Below are 9 crystals that contain arsenic with their volume per atom, minimum optical phonon frequency and maximum zone-centre phonon frequency without LO shift, calculated with PET-OMAD-S using UPET 0.3.1.

| crystal | structure | volume per atom (Å³) | min. optical phonon at Γ (cm⁻¹) | max. phonon at Γ, no LO shift (cm⁻¹) |
|---|---|---|---|---|
| Cu4SbAs | P4mm | 14.8 | 72 | 221.2 |
| GaIn4SbAs4 | I-4m2 | 28.3 | 36 | 231.5 |
| RbCd2AsS | I-4m2 | 31.3 | 15 | 314.6 |
| Ca2TiGeAs4 | I-4 | 24.6 | 59 | 323.8 |
| Zr2AlRh4As | R-3m | 15.5 | -26 | 331.0 |
| Ga4SbAs2P3 | Cm | 22.7 | 37 | 366.2 |
| Nb4AsP3 | C2 | 16.0 | 129 | 381.2 |
| Sc6As2S | C2/m | 19.7 | 94 | 388.3 |
| In2B3As2P3 | R3m | 16.8 | -26 | 752.0 |

There is no obvious link between the minimum optical phonon frequency and the volume per atom here.

Some frequencies here may be negative. Those are imaginary, and they mean the structure does not hold in this form.